### Densities of states near the Fermi level for a set of crystals that contain ruthenium

For 11 crystals that contain ruthenium, we calculated the densities of states near the Fermi level using PBEsol as implemented in FLEUR MaX-R8.1, and the results are collected here. The crystal structures were relaxed beforehand with PBE. The mean atomic mass is set by the formula, not by the calculations.

\begin{tabular}{lrrr}
\hline
crystal & structure & DOS within 0.2 eV of the Fermi level (states/eV per atom) & mean atomic mass (u) \\
\hline
BaSrRu2O6 & Fm-3m & 0.6 & 52.3 \\
RuBiO3 & R3c & 0.7 & 71.6 \\
RhRu4 & I4/mmm & 1.1 & 101.4 \\
AlCoAgRu & F-43m & 1.1 & 73.7 \\
CoRu & R-3m & 1.4 & 80.0 \\
BaSrRu2O6 & P4/mmm & 0.5 & 52.3 \\
Ru2Mo & cubic Laves & 1.4 & 99.4 \\
Ba2RuSnO6 & Fm-3m & 0.5 & 59.0 \\
Sr2NbRuO6 & P4/mmm & 0.3 & 46.5 \\
CoRu & Cmme & 1.6 & 80.0 \\
IrRu4 & I4/mmm & 1.0 & 119.3 \\
\hline
\end{tabular}

The density of states near the Fermi level ranges from 0.3 states/eV per atom for Sr2NbRuO6 to 1.6 states/eV per atom for CoRu (Cmme). The mean atomic mass and the density of states near the Fermi level broadly rise together: where the mean atomic mass is higher, the density of states near the Fermi level is mostly higher. Compare IrRu4 and CoRu (R-3m): the mean atomic mass is higher for IrRu4 (119.3 u against 80.0 u), while the density of states near the Fermi level of IrRu4 is lower (1.0 states/eV per atom against 1.4 states/eV per atom). We see the same departure for RhRu4 compared with CoRu (Cmme). The mean atomic mass is higher for RhRu4 (101.4 u against 80.0 u), yet the density of states near the Fermi level is lower for RhRu4 (1.1 states/eV per atom against 1.6 states/eV per atom). The mean density of states near the Fermi level comes to 0.5 states/eV per atom across the 5 crystals that contain oxygen, and to 1.3 states/eV per atom across the others.